Table of elastic constant C13 and elastic constant C12 for crystals of space group P4/mmm

The table below lists the elastic constant C13 and elastic constant C12 of 19 crystals of space group P4/mmm, all calculated with SevenNet-l3i5+D3(BJ) in SevenNet 0.13.0.

```
crystal    C13 (GPa)  C12 (GPa)
K2CdBr2F2        4.0       16.3
K2CdCl2F2        5.3       14.1
K2CdI2F2         6.4       19.1
CsRbF2           7.2       36.5
CsRbCl2          8.3       15.3
KNaTa2O6        72.2       75.2
Sr2ScTaO6       72.6       79.9
Sr2ScNbO6       72.8       78.0
RbNaTa2O6       73.3       80.2
Sr2TiMnO6       76.1       64.1
BaCaSn2O6       76.5       87.0
BaCaHf2O6       76.8       83.4
Ca2TiMnO6       96.3      114.7
Ca2TaAlO6      101.5       99.4
Sr2NbAlO6      102.0      105.9
ScInN2         116.1      123.0
La2ScAlO6      121.5      115.3
Ca2TiSiO6      152.6      101.4
LaAl2BiO6      153.1      164.6
```

The elastic constant C12 and the elastic constant C13 tend to rise together: most crystals with a higher elastic constant C12 also have a higher elastic constant C13. The comparison of Sr2ScTaO6 with Sr2TiMnO6 runs against this pattern. Although Sr2ScTaO6 has a higher elastic constant C12 (79.9 GPa versus 64.1 GPa), its elastic constant C13 of 72.6 GPa is lower than that of Sr2TiMnO6 (76.1 GPa). Likewise, K2CdI2F2 has a higher elastic constant C12 than CsRbCl2 (19.1 GPa and 15.3 GPa, respectively), and yet its elastic constant C13 is lower, with 6.4 GPa compared with 8.3 GPa. Averaged over the 4 crystals that contain fluorine, the elastic constant C13 is 5.7 GPa. For the remaining crystals the mean is 91.4 GPa. These calculations say nothing about whether every crystal listed can actually be made, and some exist only on paper.